Point defects in crystals that contain nitrogen compared by defect formation energy, density of states near the Fermi level and maximum shift of a host atom

The following table brings together 11 point defects in crystals that contain nitrogen, with defect formation energy, density of states near the Fermi level and maximum shift of a host atom for each, as calculated with PBE in the unnamed program.

```
crystal,crystal structure,defect,defect formation energy (eV),DOS within 0.4 eV of the Fermi level (states/eV per atom),max. shift of a host atom (Å)
Ta2VN3,P3,"Ta vacancy (site 4 of 4), cell of 35 atoms",4.2,0.27,0.18
Zr2HfN3,P2/m,"Hf vacancy, cell of 23 atoms",2.5,0.27,0.13
Zr8CN7,C2/m,"Zr vacancy (site 2 of 4), cell of 31 atoms",3.0,0.27,0.11
Zr3Hf2N5,R-3m,"N interstitial, cell of 31 atoms",2.9,0.28,0.32
NbMoN2,P3m1,"Mo-on-Nb antisite (site 2 of 2), cell of 32 atoms",1.1,0.33,0.07
TaWN2,Imm2,"Ta-on-W antisite, cell of 32 atoms",-2.1,0.35,0.01
Zr2Ti3N5,R-3m,"Ti vacancy (site 1 of 2), cell of 39 atoms",3.5,0.36,0.10
Ta5NbN3,Cm,"Ta interstitial, cell of 28 atoms",9.3,0.44,1.79
WMoN2,Pmm2,"Mo-on-W antisite, cell of 32 atoms",-0.5,0.54,0.05
Nb2CN,P3m1,"H interstitial, cell of 37 atoms",-0.4,0.58,0.12
Ti2N,P4_2/mnm,"Ti vacancy, cell of 23 atoms",1.7,0.63,0.11
```

There is a general trend linking the two properties. Crystals whose maximum shift of a host atom is larger mostly have a defect formation energy that is higher too. The trend does not always hold. The Hf vacancy in Zr2HfN3 has a larger maximum shift of a host atom than the Ti vacancy in Zr2Ti3N5 (0.13 Å against 0.10 Å), yet its defect formation energy is lower: 2.5 eV compared with 3.5 eV. Of all the crystals listed, the Ta interstitial in Ta5NbN3 has the highest defect formation energy, namely 9.3 eV, and the Ta-on-W antisite in TaWN2 the lowest, namely −2.1 eV. The defects considered here are neutral, and their energies refer to atoms exchanged with the pure elements.